Table of band gaps for crystals of space group R-3c

This entry covers 6 crystals of space group R-3c. Their band gaps were calculated with PBE+D3(BJ), using Quantum ESPRESSO. Structures were relaxed beforehand with PBE. The mean atomic mass is given for reference. It follows from the formula alone.

```
crystal  band gap (eV)  mean atomic mass (u)
Al2O3            5.905                 20.39
Lu2O3            4.599                 79.59
GaBiO3           2.404                 65.34
GaInO3           1.221                 46.51
LiBiO3           0.551                 52.78
CuBiO3           0.000                 64.10
```

In this set, the mean atomic mass does not follow the band gap in any clear way. The band gap is largest for Al2O3, with 5.905 eV. It is smallest for CuBiO3, with 0.000 eV. The 3 crystals that contain bismuth have a mean band gap of 0.985 eV. The others have a mean of 3.908 eV.